## Crystals of two elements: shear modulus, volume per atom, density and elastic constant C11

Below are the shear modulus, volume per atom, density and elastic constant C11 of 12 crystals of two elements. They were calculated with UPET 0.3.1, using PET-OMat-S+D3(BJ).

| crystal | structure | shear modulus (GPa) | volume per atom (Å³) | density (g/cm³) | C11 (GPa) |
|---|---|---|---|---|---|
| HfO2 | P4_2/nmc | 71.8 | 11.027 | 10.566 | 380.9 |
| HfS2 | CdI2 type | 29.2 | 21.497 | 6.247 | 138.9 |
| Ga2Te5 | I4/m | 19.7 | 30.293 | 6.088 | 49.5 |
| SiSe2 | CdI2 type | 27.6 | 21.447 | 4.801 | 141.6 |
| CdS | zinc blende | 17.0 | 25.193 | 4.761 | 70.2 |
| InS | P-6m2 | 17.8 | 26.160 | 4.662 | 72.9 |
| CsF | rock salt | 10.6 | 27.664 | 4.559 | 46.1 |
| VCl2 | CdI2 type | 13.0 | 20.847 | 3.235 | 78.2 |
| CO2 | P4_12_12 | 146.1 | 7.672 | 3.175 | 353.2 |
| SrH2 | fluorite | 28.6 | 16.297 | 3.045 | 74.0 |
| AlCl3 | R-3c | 35.6 | 20.023 | 2.764 | 81.2 |
| CaH2 | fluorite | 38.2 | 12.810 | 1.819 | 105.7 |

A higher shear modulus generally went together with a higher elastic constant C11. One exception was Ga2Te5: its shear modulus was higher than that of VCl2 (19.7 GPa against 13.0 GPa), yet its elastic constant C11 was lower (49.5 GPa against 78.2 GPa). At 380.9 GPa, HfO2 showed the highest elastic constant C11 of the table. CsF showed the lowest elastic constant C11, at 46.1 GPa.